For 16 crystals that contain iron we calculated the elastic constant C44 and volume per atom with MEAM in LAMMPS 22 Jul 2025, and the results are in the table below.

| crystal | structure | C44 (GPa) | volume per atom (Å³) |
|---|---|---|---|
| FeCoNi6 | R-3m | 21 | 11.1 |
| FeCoNi | P3m1 | 66 | 11.3 |
| Fe2Co3Ni5 | P4/mmm | 105 | 11.3 |
| FeCoNi | I4mm | 85 | 11.3 |
| Fe3CoNi2 | P4/mmm | 85 | 11.5 |
| Fe2CoNi | I-4m2 | 100 | 11.5 |
| MnFeCo2 | P4/mmm | 123 | 11.5 |
| Fe2CoNi | P4/mmm | 128 | 11.6 |
| Fe3Co2Ni | P4/mmm | 140 | 11.6 |
| MnFe2Co | P4mm | 112 | 11.6 |
| Mn2Fe3Co3 | R-3m | 59 | 11.7 |
| FeCo | CsCl type | 161 | 11.7 |
| Mn2FeCo | P4/mmm | 97 | 11.7 |
| Mn3Fe2Ni5 | P4/mmm | 90 | 11.7 |
| MnFeNi | I4mm | 70 | 11.8 |
| Al3Fe4 | I4/mmm | 67 | 12.5 |

In this table the elastic constant C44 and the volume per atom do not seem to be related in any clear way. In terms of elastic constant C44, FeCoNi6 sits at the low end with 21 GPa and FeCo at the high end with 161 GPa.